The table lists the density and volume per atom of 15 crystals that contain boron, calculated with MACE-MPA-0 in MACE 0.3.16.

| crystal | structure | density (g/cm³) | volume per atom (Å³) |
|---|---|---|---|
| BC2N | Pmm2 | 3.4 | 6.0 |
| FeB | Cmcm | 7.1 | 7.8 |
| LiAgB2O4 | I-4 | 4.7 | 8.9 |
| FeCoB | Fmmm | 7.8 | 8.9 |
| ScBN2 | C2/m | 3.6 | 9.7 |
| ScAl3Ga2B2N8 | Cm | 4.2 | 9.9 |
| ZrCo3B2 | P6/mmm | 7.8 | 10.3 |
| TiB | Pnma | 4.7 | 10.5 |
| CaBHO3 | P2_1/c | 2.5 | 11.0 |
| Ga2InBN4 | Pm | 6.0 | 11.0 |
| Li2ZrAlBO6 | R3m | 2.8 | 12.7 |
| AlB2P3 | I-4m2 | 2.8 | 14.1 |
| Ti6GaBSb | P-6 | 5.6 | 16.1 |
| GaBAs2 | P3m1 | 5.1 | 18.7 |
| Ga2BAs3 | Cmc2_1 | 5.2 | 20.1 |

Knowing the volume per atom of a crystal in this table says little about its density. The density follows from two quantities: the mean atomic mass in u and the volume per atom in Å³. Their ratio, multiplied by 1.6605, is the density in g/cm³. The volume per atom ranges from 6.0 Å³ for BC2N to 20.1 Å³ for Ga2BAs3.